The table lists the density and mean nearest-neighbour distance of 10 crystals of space group C2/m, calculated with MACE-MPA-0 in MACE. The column of mean atomic masses follows from the formulas and requires no calculation of the crystals.

```
crystal    density (g/cm³)  mean atomic mass (u)  mean nearest-neighbour distance (Å)
Ti3WO8                5.66                 37.95                                1.977
HfCdO3                7.72                 67.78                                2.073
Sr4CuAgO8             5.38                 46.42                                2.124
ZrNb5N6               7.78                 53.32                                2.178
Si3Ge                 3.09                 39.22                                2.374
Al6PtRu5              8.75                 71.86                                2.580
Cu3Pt                12.27                 96.43                                2.600
LiAg4Cl5              4.78                 61.57                                2.730
PdPt4                18.86                177.35                                2.783
Au4Pd                17.02                178.86                                2.875
```

Of the crystals in the table, Au4Pd has the largest mean nearest-neighbour distance (2.875 Å) and Ti3WO8 the smallest mean nearest-neighbour distance (1.977 Å). For most pairs of crystals in the table, the one with the larger mean nearest-neighbour distance also has the higher mean atomic mass.

Although the mean nearest-neighbour distance of Si3Ge (2.374 Å) is larger than that of HfCdO3 (2.073 Å), the mean atomic mass of Si3Ge (39.22 u) is lower than that of HfCdO3 (67.78 u). Likewise, the mean nearest-neighbour distance of LiAg4Cl5 (2.730 Å) is larger than that of Al6PtRu5 (2.580 Å), while the mean atomic mass of LiAg4Cl5 (61.57 u) is lower than that of Al6PtRu5 (71.86 u).